**Computed values of density and volume per atom for crystals of space group P-6m2**

Calculated values of the density and volume per atom are given below for 9 crystals of space group P-6m2. They were obtained with PBE, using the unnamed code. No calculation enters the mean atomic mass, which is fixed by the formula of each crystal.

| crystal | mean atomic mass (u) | density (g/cm³) | volume per atom (Å³) |
|---|---|---|---|
| NbVN2 | 43 | 7.253 | 9.84 |
| HfWN2 | 98 | 14.577 | 11.12 |
| NiCu11 | 63 | 8.841 | 11.86 |
| CuScO2 | 35 | 4.671 | 12.49 |
| Ni3CuBi2 | 110 | 11.032 | 16.50 |
| ZnPd4Pb | 116 | 11.518 | 16.78 |
| Ca3HfAs2C | 66 | 4.493 | 24.32 |
| Au2SnBi | 180 | 11.843 | 25.29 |
| Eu3BiP | 139 | 5.836 | 39.60 |

The values of the volume per atom extend from 9.84 Å³, obtained for NbVN2, up to 39.60 Å³, obtained for Eu3BiP. As a rule, though not without exceptions, the crystals with the higher mean atomic masses are also those with the larger volumes per atom. The tendency does not hold for HfWN2 and CuScO2. Here HfWN2 has the higher mean atomic mass (98 u, against 35 u for CuScO2), but its volume per atom, 11.12 Å³, is smaller than the 12.49 Å³ found for CuScO2. A further exception is provided by Ni3CuBi2 and Ca3HfAs2C. The higher mean atomic mass is found for Ni3CuBi2 (110 u against 66 u), yet its volume per atom of 16.50 Å³ is smaller than the 24.32 Å³ obtained for Ca3HfAs2C. The 3 crystals that contain bismuth have a mean volume per atom of 27.13 Å³, while the mean for the remaining crystals is 14.40 Å³.